Below are 10 sheets that contain scandium with their mean nearest-neighbour distance and band gap. All values were calculated with PBEsol using VASP.

| crystal | mean nearest-neighbour distance (Å) | band gap (eV) |
|---|---|---|
| ScCl3 | 2.4770 | 3.907 |
| ScSbI6 | 2.8829 | 2.209 |
| NaScI4 | 2.9017 | 1.522 |
| Sc2SeS2 | 2.5555 | 1.298 |
| Sc2P2Te2SeS3 | 2.3748 | 0.916 |
| ScBiSb2Te6 | 2.9428 | 0.828 |
| Sc2Sb6Te10SeS | 2.8276 | 0.656 |
| ScInSb2Se6 | 2.6997 | 0.540 |
| Sc2GeSe4 | 2.6160 | 0.000 |
| ScNbSe6 | 2.5469 | 0.000 |

ScBiSb2Te6 has the largest mean nearest-neighbour distance (2.9428 Å), while Sc2P2Te2SeS3 has the smallest mean nearest-neighbour distance (2.3748 Å). The band gap does not follow the mean nearest-neighbour distance in any clear way here.